## Table of density and mean nearest-neighbour distance: crystals that contain chromium

The table lists the density and mean nearest-neighbour distance of 19 crystals that contain chromium, calculated with PBEsol in GPAW 26.7.0. The mean atomic mass column is derived from each formula rather than computed.

```
crystal        structure  density (g/cm³)  mean atomic mass (u)  mean nearest-neighbour distance (Å)
Nb5CrGa2           P-4m2             8.49                 82.00                                 2.58
CrAs           NiAs type             6.86                 63.46                                 2.49
Cr3Si4As2           C222             6.09                 46.46                                 2.48
CrGa4               Immm             6.52                 66.18                                 2.46
ScCrGe2             Cmcm             5.74                 60.55                                 2.44
Cr4AlCuSe8         F-43m             5.54                 66.45                                 2.42
Cr3Ag2TeSe4S2         P3             6.69                 73.28                                 2.40
CrCl2               Pnn2             3.20                 40.97                                 2.34
MnCr4FeS8          F-43m             3.95                 41.09                                 2.32
Cr3ReSi4              R3             7.68                 56.82                                 2.32
Cr4AlSnC2          P-6m2             6.74                 47.21                                 2.15
TiCr3Al2C2          P3m1             5.11                 35.23                                 2.14
TiVCrN3            P-3m1             6.08                 32.14                                 2.05
TiVCrN3             P3m1             6.08                 32.14                                 2.05
Cr2AlB2             Cmmm             5.46                 30.52                                 2.01
VCr2N3             P-6m2             6.78                 32.83                                 2.01
TaNb2Cr3C6           P-6             7.77                 49.57                                 1.97
CrFeB2            Pmc2_1             6.66                 32.37                                 1.95
MnCrB8              P2/m             4.47                 19.34                                 1.78
```

The mean nearest-neighbour distance ranges from 1.78 Å for MnCrB8 to 2.58 Å for Nb5CrGa2. The mean nearest-neighbour distance and the mean atomic mass mostly rise together across the table. The tendency fails for TiCr3Al2C2 and TaNb2Cr3C6. Although TiCr3Al2C2 has the larger mean nearest-neighbour distance, 2.14 Å against 1.97 Å, its mean atomic mass of 35.23 u is lower than the 49.57 u of TaNb2Cr3C6.